Elastic constant C13 and Poisson's ratio of crystals of space group R3m

For 10 crystals of space group R3m, the table gives the elastic constant C13 and Poisson's ratio that PET-OMat-S calculations in UPET yield.

| crystal | C13 (GPa) | Poisson's ratio |
|---|---|---|
| Co3Ni3Ru | 87 | 0.268 |
| Fe2CoNi2 | 82 | 0.336 |
| InBSb2 | 51 | 0.346 |
| MgCuSe2 | 40 | 0.409 |
| CoSnSb2 | 37 | 0.444 |
| Lu3AsSe3 | 37 | 0.275 |
| Al2In3P5 | 36 | 0.274 |
| Al4CdAs4Se | 32 | 0.269 |
| Cd5Hg3Se4S4 | 32 | 0.347 |
| LiAuI2 | 13 | 0.367 |

In this table, the Poisson's ratio and the elastic constant C13 show no clear relation. On average, the elastic constant C13 is 69 GPa for the 3 crystals that contain cobalt and 34 GPa for the rest. The lowest elastic constant C13 belongs to LiAuI2 (13 GPa), the highest elastic constant C13 to Co3Ni3Ru (87 GPa).